Calculated formation energy and bulk modulus for crystals of three elements

This brief covers 18 crystals of three elements. The formation energy and bulk modulus in the table come from my PBEsol calculations in GPAW. The mean atomic mass is not a calculated result. It follows directly from the formula.

\begin{tabular}{lrrrr}
\hline
crystal & structure & formation energy (eV/atom) & bulk modulus (GPa) & mean atomic mass (u) \\
\hline
Si2GeO6 & C2 & -2.379 & 38 & 24.98 \\
Li2CdCl4 & spinel & -1.546 & 34 & 38.30 \\
Sc4AsP3 & Pm-3m & -1.520 & 102 & 43.46 \\
Zr3HfN4 & Pm-3m & -1.949 & 277 & 63.52 \\
LuHf2B6 & R-3m & -0.980 & 240 & 66.31 \\
Si3Ge3Sn2 & P3m1 & 0.104 & 67 & 67.45 \\
TaMoC2 & P4/mmm & -0.290 & 348 & 75.23 \\
Y4As2Se3 & P-6m2 & -1.439 & 61 & 82.49 \\
Ge2SnSe3 & P3m1 & -0.310 & 50 & 83.48 \\
InCuSe2 & P-4m2 & -0.410 & 64 & 84.08 \\
Al4CoOs3 & Im-3m & -0.385 & 235 & 92.19 \\
Cd2PI & R3m & -0.267 & 27 & 95.67 \\
CoIrGe2 & P2\_1 & -0.241 & 139 & 99.10 \\
Ge3SnTe4 & Pm-3m & -0.118 & 55 & 105.88 \\
TaCoSn & half-Heusler & -0.354 & 182 & 119.53 \\
GePb3Se4 & Pm-3m & -0.405 & 57 & 126.26 \\
Ba3PbO & Pm-3m & -1.424 & 40 & 127.04 \\
PdPt2Te6 & R-3 & -0.404 & 69 & 140.24 \\
\hline
\end{tabular}

The formation energy does not follow the bulk modulus in any clear way here. The bulk modulus is highest for TaMoC2 and lowest for Cd2PI, at 348 GPa and 27 GPa respectively.